## Table of arsenic-doped crystals that contain sulfur with density of states near the Fermi level, change in volume per atom and substitution energy

The numbers below are calculated, not measured: density of states near the Fermi level, change in volume per atom and substitution energy for 9 arsenic-doped crystals that contain sulfur, obtained with rev-vdW-DF2 in VASP 6.6.1.

\begin{tabular}{lrrrrr}
\hline
crystal & crystal structure & defect & DOS within 0.4 eV of the Fermi level (states/eV per atom) & change in volume (\%) & substitution energy (eV) \\
\hline
TaWSeS3 & P3m1 & As-doped, cell of 24 atoms & 0.56 & -0.14 & 1.6 \\
TiMoS4 & R3m & As-doped, cell of 24 atoms & 0.34 & 0.11 & 2.2 \\
TaMoSe3S & P3m1 & As-doped, cell of 24 atoms & 0.47 & 0.10 & 1.7 \\
NbWMo2S8 & Pmm2 & As-doped, cell of 24 atoms & 0.32 & 0.78 & 2.3 \\
SnPbSeS & P3m1 & As-doped, cell of 36 atoms & 0.13 & -1.55 & 1.1 \\
TiMoSe2S2 & P3m1 & As-doped, cell of 24 atoms & 0.37 & -0.64 & 1.6 \\
Sn2TeS3 & P3m1 & As-doped, cell of 24 atoms & 0.34 & -1.44 & 1.3 \\
TaWS4 & P-6m2 & As-doped, cell of 24 atoms & 0.37 & 0.71 & 2.4 \\
ZrPtSe2S2 & P3m1 & As-doped, cell of 24 atoms & 0.19 & -2.01 & 2.2 \\
\hline
\end{tabular}

As a rough rule, crystals with a larger change in volume per atom here also tend to have a higher substitution energy, though not in every case. Compare As-doped TaWSeS3 with As-doped ZrPtSe2S2. Although As-doped TaWSeS3 has the larger change in volume per atom, -0.14 % against -2.01 %, its substitution energy of 1.6 eV is lower than that of As-doped ZrPtSe2S2, 2.2 eV.